# Results for crystals that contain oxygen: minimum direct gaps

Using SIESTA at the AM05 level, we calculated the minimum direct gaps of 10 crystals that contain oxygen. The values are listed below. The crystal structures had been relaxed with r2SCAN before these calculations were carried out. The mean atomic mass is not a result of the calculations. It follows directly from the chemical formula.

```
crystal             mean atomic mass (u)  minimum direct gap (eV)
V2WO8 (Cmm2)                       37.61                     1.37
TaNbO5 (C2/m)                      50.55                     1.67
GaInO3 (R32)                       46.51                     1.82
NaLaTi2O6 (P4/mmm)                 35.36                     2.15
Hf2GeO6 (P-3m1)                    58.40                     2.26
LaBiO3 (P-3m1)                     79.18                     2.50
SrZrAl2O6 (I-42m)                  32.88                     2.78
CsLuTi2O6 (Amm2)                   49.96                     2.97
ZrTiO4 (P2_1/m)                    33.85                     3.46
Sr2ZrSnO6 (I4/m)                   48.12                     3.95
```

At the top of the range for minimum direct gap is Sr2ZrSnO6, with 3.95 eV. At the bottom is V2WO8, with 1.37 eV. No clear trend links the mean atomic mass to the minimum direct gap in these results. Although the mean atomic mass of TaNbO5 (50.55 u) is almost equal to that of CsLuTi2O6 (49.96 u), their minimum direct gaps differ clearly, at 1.67 eV and 2.97 eV. The 3 crystals that contain zirconium have a mean minimum direct gap of 3.40 eV, compared with 2.11 eV for the others.